**Results for crystals of space group Fmm2 that contain copper: density and lattice parameter b**

Runs in SevenNet with SevenNet-l3i5 gave the density and lattice parameter b of the 6 crystals of space group Fmm2 that contain copper listed in the table. Mean atomic mass was not a result of the runs. It was worked out from each formula.

| crystal | mean atomic mass (u) | density (g/cm³) | b (Å) |
|---|---|---|---|
| FeCu2SnS4 | 53.7 | 4.455 | 7.7244 |
| CdCu2SiSe2S2 | 61.2 | 4.776 | 7.9903 |
| ZnCu2GeSe2S2 | 60.9 | 4.875 | 7.8190 |
| CdCu2SnTe2S2 | 84.7 | 5.412 | 8.3764 |
| Al3CoCu2 | 44.5 | 5.500 | 9.2260 |
| Al3Cu2Rh | 51.8 | 6.088 | 9.5773 |

In most cases, a crystal with a higher density also showed a larger lattice parameter b. One case ran the other way: ZnCu2GeSe2S2, with the higher density (4.875 g/cm³ against 4.776 g/cm³ for CdCu2SiSe2S2), had a lattice parameter b of 7.8190 Å, smaller than the 7.9903 Å of CdCu2SiSe2S2. At the top of the range for lattice parameter b stood Al3Cu2Rh with 9.5773 Å, and at the bottom stood FeCu2SnS4 with 7.7244 Å.